**Crystals that contain scandium compared by band gaps**

For 12 crystals that contain scandium, the table gives the band gaps as calculated with RPBE in GPAW. PBE supplies the relaxed structures on which these calculations rest. The formula fixes the mean atomic mass, so no calculation enters it.

| crystal | mean atomic mass (u) | band gap (eV) |
|---|---|---|
| ScNbNi2 (Pm) | 63.8 | 0.0 |
| ScGa2InN4 (Pmmm) | 44.4 | 0.0 |
| Sc2InN3 (P-3m1) | 41.1 | 0.6 |
| ScGaN2 (R3m) | 35.7 | 2.1 |
| LuSc2AlO6 (R3) | 38.8 | 4.5 |
| Y2ScInN4 (Pmmm) | 49.2 | 0.7 |
| Sc2TiSiO7 (Cm) | 25.3 | 4.0 |
| Sc2Ge3Te3Se3 (C2/m) | 84.3 | 0.3 |
| ScIn3Fe2S8 (R-3m) | 54.1 | 0.0 |
| ScGaIn2O6 (R3) | 44.0 | 2.4 |
| Sc2GeTe2Se2 (Imm2) | 82.2 | 0.3 |
| ScTaInC (P3m1) | 88.2 | 0.0 |

The mean atomic mass hardly separates ScGa2InN4 (44.4 u) from ScGaIn2O6 (44.0 u), but the band gap does, with 0.0 eV against 2.4 eV. Where the mean atomic mass is higher, the band gap tends to be smaller. Sc2Ge3Te3Se3 and ScGa2InN4 break the tendency. The mean atomic mass is higher for Sc2Ge3Te3Se3 (84.3 u, against 44.4 u), while the band gap is larger for Sc2Ge3Te3Se3 (0.3 eV, against 0.0 eV). If we take the 3 crystals that contain oxygen, their band gap averages 3.6 eV. The rest average 0.4 eV.

With RPBE, calculated band gaps usually fall below the measured ones.